Calculated density and bulk modulus are given for 18 crystals that contain platinum, using PBEsol as implemented in the unnamed plane-wave code.

```
crystal	density (g/cm³)	bulk modulus (GPa)
Pt5Rh3 (I4/mmm)	18.4	291
TaPt5 (C2/m)	21.0	286
Ni3PtW (Cm)	15.0	275
Pd5Pt3 (R-3m)	15.8	237
Al6Ni3PtRu2 (P4/mmm)	8.0	190
PdPt3Si4 (Pm)	11.3	190
AlCuPt (P3m1)	11.4	171
Ti4Ni3PtGe4 (P-43m)	7.7	162
Pt4Si5Ge3 (P-43m)	9.4	154
TiAl2Pt (Heusler)	8.4	153
Al8Cu2PtIr (P422)	6.7	134
PdPtSn2 (P-3m1)	11.2	133
Sc3Al3Ga2Pt (P-62m)	5.9	110
PdPt2Sn6 (P-3m1)	10.0	103
AgPtBi2 (P-3m1)	12.6	87
PdPtSn8 (C222)	8.8	71
SrZnGaPt (R3m)	7.8	67
Cs2PtI3Cl (Amm2)	4.7	9
```

Densities range from 4.7 g/cm³ for Cs2PtI3Cl to 21.0 g/cm³ for TaPt5. In general, bulk modulus and density rise together in this set. For Al6Ni3PtRu2 and AgPtBi2, the trend is reversed: 190 GPa against 87 GPa in bulk modulus, but 8.0 g/cm³ against 12.6 g/cm³ in density, so the density of Al6Ni3PtRu2 is lower.

These results do not establish that every crystal listed can be made, and some are known only from calculations.